**Point defects in crystals that contain chromium and their density of states near the Fermi level, change in volume per atom and distance to the site's neighbours**

This table covers density of states near the Fermi level, change in volume per atom and distance to the site's neighbours for 8 point defects in crystals that contain chromium. The numbers come from calculations. They were run in VASP with PBEsol.

```
crystal     crystal structure                                           defect  DOS within 0.4 eV of the Fermi level (states/eV per atom)  change in volume (%)  mean distance to neighbours (Å)
Ta2V2CrN5                P3m1                                            20% C                                                       0.42                 1.218                            2.133
CrAlMo                   I4mm                                           20% Si                                                       0.75                -1.733                            2.781
ZrTi3Cr2N6               P2/m                                          8.33% C                                                       0.44                 0.420                            2.104
CrO2                 P4_2/mnm                       Ga-doped, cell of 24 atoms                                                       0.37                 0.636                            1.955
V3Cr                    Fm-3m                       Ta-doped, cell of 32 atoms                                                       1.34                 1.309                            2.592
CrWN2                    Pmm2  25% Nb, −1.6% biaxial strain in the (001) plane                                                       0.57                 0.386                            2.131
CrW4N5                   Amm2                                            20% O                                                       0.52                 2.901                            2.227
Cr3Si                   Pm-3n                                         12.5% As                                                       0.69                 0.507                            2.517
```

The distance to the site's neighbours and the density of states near the Fermi level tend to rise together. A larger distance to the site's neighbours usually comes with a higher density of states near the Fermi level. Some crystals may not follow. Ta2V2CrN5 with 20% C and ZrTi3Cr2N6 with 8.33% C break this trend. Ta2V2CrN5 with 20% C has the larger distance to the site's neighbours of the two, 2.133 Å against 2.104 Å. Yet its density of states near the Fermi level is lower: 0.42 states/eV per atom against 0.44 states/eV per atom. 4 of the crystals contain nitrogen. Their mean distance to the site's neighbours is 2.149 Å. For the others it is 2.461 Å.